**Calculated substitution energy and distance to the site's neighbours for antimony-doped crystals**

Let us work through a set of 14 antimony-doped crystals. Their substitution energy and distance to the site's neighbours were calculated with GPAW at the PBE+D3(BJ) level and are listed below.

```
crystal     crystal structure                      defect  substitution energy (eV)  mean distance to neighbours (Å)
ZnCl2                P4_2/nmc  Sb-doped, cell of 24 atoms                     2.759                             2.74
AuSe                     C2/m  Sb-doped, cell of 36 atoms                     0.134                             2.69
ZrSnSe2S2                P3m1  Sb-doped, cell of 24 atoms                     1.011                             2.65
BiSe                    P-3m1  Sb-doped, cell of 36 atoms                     0.330                             2.92
Ga4TeSe2S                P3m1  Sb-doped, cell of 32 atoms                     0.997                             2.65
HfTeSe                   P3m1  Sb-doped, cell of 27 atoms                     2.108                             2.84
TiSn3Se4S4               P3m1  Sb-doped, cell of 36 atoms                     0.731                             2.72
Bi4Se3                   R-3m  Sb-doped, cell of 28 atoms                     0.349                             2.93
WSeS                   P6_3mc  Sb-doped, cell of 24 atoms                     2.157                             2.77
ZrHfSe2S2                  Pm  Sb-doped, cell of 24 atoms                     2.512                             2.91
GeSnS4                   P3m1  Sb-doped, cell of 24 atoms                     0.932                             2.58
TiSn3Se8                P-3m1  Sb-doped, cell of 36 atoms                     0.736                             2.75
GeSeS                    P3m1  Sb-doped, cell of 27 atoms                     0.184                             2.62
Se                     P3_121  Sb-doped, cell of 27 atoms                     0.014                             2.66
```

Comparing substitution energy with distance to the site's neighbours, we find no clear relation between the two in this table. The distance to the site's neighbours ranges from 2.58 Å for Sb-doped GeSnS4 up to 2.93 Å for Sb-doped Bi4Se3.

The defect energies are for neutral defects, with atoms exchanged with the pure elements.